The table collects rev-vdW-DF2 results from VASP for the net spin moments per atom of 12 crystals of three elements. A relaxation with PBE+D3(BJ) provides the crystal structures used here. Only the mean atomic mass derives from the formula itself, not from the calculations.

\begin{tabular}{lrrr}
\hline
crystal & structure & net moment per atom (μB) & mean atomic mass (u) \\
\hline
Fe4Te3Se & P4mm & 0.954 & 85.64 \\
VSeS & P-6m2 & 0.240 & 53.99 \\
VSn2Se6 & P-3m1 & 0.131 & 84.69 \\
VW3S8 & P-6m2 & 0.057 & 71.58 \\
VMoSe4 & P2\_1/m & 0.090 & 77.13 \\
VSnTe4 & P2/m & 0.000 & 113.34 \\
NiIrCl6 & C2 & 0.121 & 57.95 \\
VSnSe4 & P2/m & 0.000 & 80.92 \\
VSnS4 & P-3m1 & 0.167 & 49.65 \\
VSnSe4 & P-3m1 & 0.184 & 80.92 \\
Mn4Te3Se & P4mm & 0.743 & 85.19 \\
Cr2MoS6 & C2/m & 0.260 & 43.59 \\
\hline
\end{tabular}

No consistent trend links the net spin moment per atom to the mean atomic mass among the crystals listed. The 3 crystals that contain tellurium have a mean net spin moment per atom of 0.566 μB, and the others one of 0.139 μB.